Calculated quantities: c-axis lattice thermal conductivity at 300 K and maximum zone-centre phonon frequency without LO shift. Set: 11 crystals of space group I4_1/a that contain oxygen. Method: PBEsol. Program: unnamed code.

| crystal | c-axis lattice thermal conductivity at 300 K (W/(m K)) | max. phonon at Γ, no LO shift (cm⁻¹) |
|---|---|---|
| MoPbO4 | 1 | 867.1 |
| BaWO4 | 2 | 919.5 |
| CaWO4 | 2 | 906.0 |
| SrWO4 | 2 | 914.6 |
| CaMoO4 | 3 | 878.8 |
| SrMoO4 | 3 | 887.1 |
| TiGeO4 | 4 | 788.6 |
| ScVO4 | 4 | 822.2 |
| LuVO4 | 5 | 827.4 |
| ZrGeO4 | 9 | 765.7 |
| HfGeO4 | 9 | 770.5 |

On the whole, c-axis lattice thermal conductivity at 300 K decreases as maximum zone-centre phonon frequency without LO shift increases. Entries with a higher maximum zone-centre phonon frequency without LO shift mostly show a lower c-axis lattice thermal conductivity at 300 K. Compare BaWO4 (maximum zone-centre phonon frequency without LO shift 919.5 cm⁻¹, c-axis lattice thermal conductivity at 300 K 2 W/(m K)) with MoPbO4 (maximum zone-centre phonon frequency without LO shift 867.1 cm⁻¹, c-axis lattice thermal conductivity at 300 K 1 W/(m K)). Here the crystal with the higher maximum zone-centre phonon frequency without LO shift has the higher c-axis lattice thermal conductivity at 300 K. Averaged over the 3 crystals that contain germanium, the maximum zone-centre phonon frequency without LO shift is 774.9 cm⁻¹. Averaged over the rest, it is 877.8 cm⁻¹.